## Table of density, minimum optical phonon frequency and elastic constant C33 for crystals of three elements

Each of the 15 crystals of three elements in the table was calculated with SevenNet-l3i5 in SevenNet 0.13.0, and the columns give the density, minimum optical phonon frequency and elastic constant C33 that came out.

| crystal | structure | density (g/cm³) | min. optical phonon at Γ (cm⁻¹) | C33 (GPa) |
|---|---|---|---|---|
| Zr5AuSn3 | P6_3/mcm | 8.4 | -35 | 164.74 |
| GaSbO4 | P3_121 | 4.3 | 25 | 56.36 |
| VW4N5 | I4/m | 14.1 | 28 | 465.99 |
| MgZnSe2 | P6_3mc | 4.0 | 35 | 86.37 |
| Mn4SeS3 | P3m1 | 3.5 | 38 | 84.62 |
| HgPt6Sn | R-3m | 18.2 | 38 | 276.98 |
| Sn4TeS7 | R3m | 4.4 | 47 | 68.38 |
| CoNiGe4 | R-3m | 7.6 | 51 | 142.47 |
| AlGa6Sb7 | R3 | 5.2 | 52 | 55.32 |
| TiIrO3 | R3c | 8.9 | 55 | 364.02 |
| Ti3Mn3Sn2 | P-6m2 | 7.1 | 69 | 168.01 |
| CoPtSi4 | R-3m | 7.1 | 74 | 210.86 |
| VWN | R3m | 12.0 | 110 | 320.28 |
| LiBS2 | P3m1 | 2.3 | 138 | 138.17 |
| TaMoC2 | P-6m2 | 11.4 | 146 | 643.83 |

There is a tendency in the table: a higher density mostly comes with a higher elastic constant C33. The tendency does not hold for AlGa6Sb7 and LiBS2. The density of AlGa6Sb7 is higher, 5.2 g/cm³ compared with 2.3 g/cm³, but its elastic constant C33, 55.32 GPa, is lower than that of LiBS2, 138.17 GPa. The highest elastic constant C33 belongs to TaMoC2 (643.83 GPa), the lowest elastic constant C33 to AlGa6Sb7 (55.32 GPa).

The table lists negative numbers for imaginary phonon frequencies, following the usual convention. A structure with such a frequency is not stable in this form.